Below are densities of states near the Fermi level for 8 crystals that contain barium. These are calculated values, obtained with PBEsol in Elk 10.4.9. Structures were taken from an earlier relaxation with r2SCAN. Mean atomic masses are given from the formula and are not calculation results.

| crystal | structure | DOS within 0.2 eV of the Fermi level (states/eV per atom) | mean atomic mass (u) |
|---|---|---|---|
| BaAl2C2 | P-3m1 | 0.3 | 43.06 |
| BaAl4 | I4/mmm | 0.3 | 49.05 |
| BaAlSi | P-6m2 | 0.6 | 64.13 |
| BaBe2Sb2 | I4/mmm | 0.1 | 79.77 |
| BaTiSe3 | cubic perovskite | 0.4 | 84.42 |
| BaZn | CsCl type | 0.8 | 101.36 |
| Ba3N | P6_3/mcm | 0.8 | 106.50 |
| Ba3P | P6_3/mcm | 1.2 | 110.74 |

Where the mean atomic mass is higher, the density of states near the Fermi level is mostly higher too. Compare BaBe2Sb2 with BaAl2C2. The mean atomic mass is 79.77 u for BaBe2Sb2 and 43.06 u for BaAl2C2. The density of states near the Fermi level is 0.1 states/eV per atom for BaBe2Sb2 and 0.3 states/eV per atom for BaAl2C2, so BaBe2Sb2 has the lower density of states near the Fermi level despite its higher mean atomic mass.